### Volume per atom and density of elemental crystals

The volume per atom and density in this table came from PBE+D2 calculations run in JDFTx, one for each of the 10 elemental crystals.

```
crystal	structure	volume per atom (Å³)	density (g/cm³)
Cl	Cmce	28.5	2.1
Se	P3_121	27.6	4.8
Sc	hcp	24.3	3.1
As	R-3m	21.0	5.9
Mg	hcp	20.9	1.9
Ge	I4_1/amd	18.5	6.5
Al	fcc	16.1	2.8
Re	hcp	14.3	21.7
Os	hcp	13.6	23.2
Be	hcp	7.7	1.9
```

The densities and volumes per atom in the table did not line up in any clear way. For density we took the average atomic mass and divided it by the volume per atom. If the mass is in u and the volume in Å³, the factor 1.6605 brings it to g/cm³.